Surface energy and band gap of films with (001) faces that contain oxygen

The data set contains 13 films with (001) faces that contain oxygen. For each, the surface energy and band gap were calculated with PBEsol, using GPAW 26.7.0.

| crystal | crystal structure | film | surface energy (J/m²) | band gap (eV) |
|---|---|---|---|---|
| RbSO2F(001) | P2_1/m | 6.8 Å | 0.07 | 4.4 |
| Na2SO4(001) | Fddd | 15.4 Å | 0.32 | 4.9 |
| PbGeO3(001) | C2/m | 20.1 Å | 0.37 | 1.2 |
| Sc2TaNbO8(001) | Immm | 6.8 Å | 0.41 | 3.0 |
| Ba2SnO4(001) | I4/mmm | 6.6 Å | 0.54 | 2.4 |
| ZnSiO3(001) | C2/m | 22.1 Å | 0.78 | 2.7 |
| In2O3(001) | C2/m | 13.2 Å | 0.90 | 0.8 |
| ZnSnO3(001) | C2/m | 15.1 Å | 0.94 | 1.7 |
| SrCuO2(001) | Cmcm | 5.9 Å | 1.05 | 0.0 |
| HfGeO4(001) | P2/c | 4.9 Å | 1.20 | 2.6 |
| TaFeO4(001) | P2_1/c | 7.6 Å | 1.23 | 0.0 |
| LaRhO3(001) | Pnma | 8.1 Å | 1.44 | 0.0 |
| RuO2(001) | rutile | 6.2 Å | 1.92 | 0.0 |

As a tendency, the band gap is smaller for crystals whose surface energy is higher. ZnSiO3(001) and PbGeO3(001) run against the tendency: with a surface energy of 0.78 J/m² against 0.37 J/m², ZnSiO3(001) has the higher surface energy, whereas its band gap, 2.7 eV against 1.2 eV, is larger. RuO2(001) shows the highest surface energy in the set, 1.92 J/m², while RbSO2F(001) shows the lowest, 0.07 J/m².